# Density and mean nearest-neighbour distance of crystals that contain antimony

Here are 8 crystals that contain antimony. We calculated their density and mean nearest-neighbour distance with PET-OMat-S, using UPET 0.3.1. The mean atomic mass is just the formula, worked out. No calculation needed.

| crystal | mean atomic mass (u) | density (g/cm³) | mean nearest-neighbour distance (Å) |
|---|---|---|---|
| AlGa2SbAs2 (Cm) | 73.0 | 4.72 | 2.52 |
| CaZn2Sb2 (P-3m1) | 82.9 | 5.26 | 2.82 |
| B3Sb2P (P3m1) | 51.2 | 5.27 | 2.12 |
| V3Sb2Se3 (P-62m) | 79.2 | 6.41 | 2.57 |
| SbF3 (Fm-3m) | 44.7 | 6.52 | 2.45 |
| ZrTiCo2Sb2 (P-4m2) | 83.4 | 7.68 | 2.59 |
| PrNi2Sb2 (I4/mmm) | 100.4 | 8.12 | 2.69 |
| FeSbTe (P2_1/c) | 101.7 | 8.24 | 2.53 |

- Put the mean nearest-neighbour distance next to the mean atomic mass. Mostly, when one goes up, so does the other.
- The trend isn't perfect. Compare CaZn2Sb2 with FeSbTe. Mean nearest-neighbour distance: 2.82 Å and 2.53 Å. Mean atomic mass: 82.9 u and 101.7 u. So CaZn2Sb2 has the larger mean nearest-neighbour distance, but its mean atomic mass is lower.
- The mean nearest-neighbour distance of AlGa2SbAs2 is 2.52 Å. For FeSbTe it's 2.53 Å. Almost the same. But the mean atomic mass is 73.0 u for one and 101.7 u for the other.